# Net spin moments per atom across crystals that contain nickel

For this table we took 12 crystals that contain nickel and ran HSE06 calculations in the unnamed code to get their net spin moments per atom. Before any of this, the crystal structures had been relaxed with PBEsol. The mean atomic mass in the table was not a calculated result. It followed directly from the formula.

| crystal | net moment per atom (μB) | mean atomic mass (u) |
|---|---|---|
| ZnNi3O4 (Pm-3m) | 0.75 | 38 |
| Al3FeNi4 (Cmmm) | 0.59 | 46 |
| Na2GaNiF7 (Imma) | 0.18 | 28 |
| CoNiPd4 (P4/nmm) | 0.77 | 91 |
| Na2LiNi3O6 (P-1) | 0.25 | 27 |
| Cr2NiO4 (spinel) | 0.57 | 32 |
| Ni3SeO6 (R3) | 0.60 | 35 |
| Ba2CrNiO6 (P4/mmm) | 0.21 | 48 |
| ZnCdNi4O8 (I-4) | 0.29 | 39 |
| NiMoSi (half-Heusler) | 0.66 | 61 |
| MnAlFeNi (F-43m) | 1.03 | 49 |
| MnGaNi (P6_3/mmc) | 1.42 | 61 |

- Crystals whose net spin moment per atom was larger usually had a mean atomic mass that was higher as well, with some exceptions.
- Take Ni3SeO6 and Ba2CrNiO6. Ni3SeO6 had a larger net spin moment per atom (0.60 μB vs. 0.21 μB) but a lower mean atomic mass (35 u vs. 48 u), which went against the trend.
- We saw the same thing again with ZnNi3O4 and Al3FeNi4. Of the two, ZnNi3O4 had the larger net spin moment per atom (0.75 μB versus 0.59 μB), and still it had the lower mean atomic mass, 38 u versus 46 u.